## Films with (11-20) faces that contain nitrogen compared by mean nearest-neighbour distance and minimum direct gap

The table lists mean nearest-neighbour distance and minimum direct gap for 8 films with (11-20) faces that contain nitrogen, calculated at the PBE level with Quantum ESPRESSO 7.5.

```
crystal           crystal structure   film  mean nearest-neighbour distance (Å)  minimum direct gap (eV)
Ca2NF(11-20)                   R-3m  5.3 Å                               2.3163                    0.508
ZnGeN2(11-20)                   R3m  6.4 Å                               1.8558                    0.750
AlGaIn2N4(11-20)               P3m1  5.1 Å                               1.9657                    0.595
ScAlGaN3(11-20)                P3m1  4.6 Å                               1.9832                    0.449
ZnCdBrN(11-20)                  R3m  3.5 Å                               2.1816                    0.374
BN(11-20)                  wurtzite  6.4 Å                               1.4955                    4.024
Al2PN(11-20)                   P3m1  8.7 Å                               1.9882                    1.118
B2PN(11-20)                     R3m  8.7 Å                               1.6367                    1.017
```

The mean nearest-neighbour distance ranges from 1.4955 Å for BN(11-20) to 2.3163 Å for Ca2NF(11-20). Where the minimum direct gap is larger, the mean nearest-neighbour distance is usually smaller. One departure: Al2PN(11-20) exceeds ZnGeN2(11-20) in minimum direct gap (1.118 eV against 0.750 eV), while its mean nearest-neighbour distance of 1.9882 Å is larger than the 1.8558 Å of ZnGeN2(11-20).